**Results for crystals that contain selenium: effective electron mass, effective hole mass and band gap**

We calculate the effective electron mass, effective hole mass and band gap of 11 crystals that contain selenium with PBEsol, using GPAW 26.7.0, and collect the values in the table below. Before these calculations, the crystal structures are relaxed with r2SCAN.

```
crystal              electron mass (mₑ)  hole mass (mₑ)  band gap (eV)
NaPSe2 (C2/m)                     0.472             1.5            0.5
Mg3Te2Se (C222)                   0.147             0.5            1.1
ZnCd3TeSe2S (Cm)                  0.062             0.2            0.5
ZnCu2SiSeS3 (Cm)                  0.167             0.5            0.9
Zn3CdTeSeS2 (Cm)                  0.107             0.2            0.4
Mg2Cd2Te2SeS (Pmm2)               0.136             0.3            1.0
Zn2BeSeS2 (P3m1)                  0.179             0.4            1.9
GaCuSeS (P-4)                     0.071             0.2            0.4
Zn3Cd5Se4S4 (Cm)                  0.088             0.2            0.7
BeCd2Se3 (Cc)                     0.110             0.3            1.2
AlGaIn6Se8 (Amm2)                 0.423             0.4            0.3
```

The effective electron mass ranges from 0.062 mₑ for ZnCd3TeSe2S to 0.472 mₑ for NaPSe2. The table shows a general tendency for the effective hole mass to increase along with the effective electron mass, although not in every case. Zn2BeSeS2 and Mg3Te2Se go against this tendency: Zn2BeSeS2 has the larger effective electron mass (0.179 mₑ against 0.147 mₑ), yet its effective hole mass is smaller (0.4 mₑ against 0.5 mₑ). Splitting the table, we find a mean effective electron mass of 0.116 mₑ for the 7 crystals that contain sulfur and of 0.288 mₑ for the rest.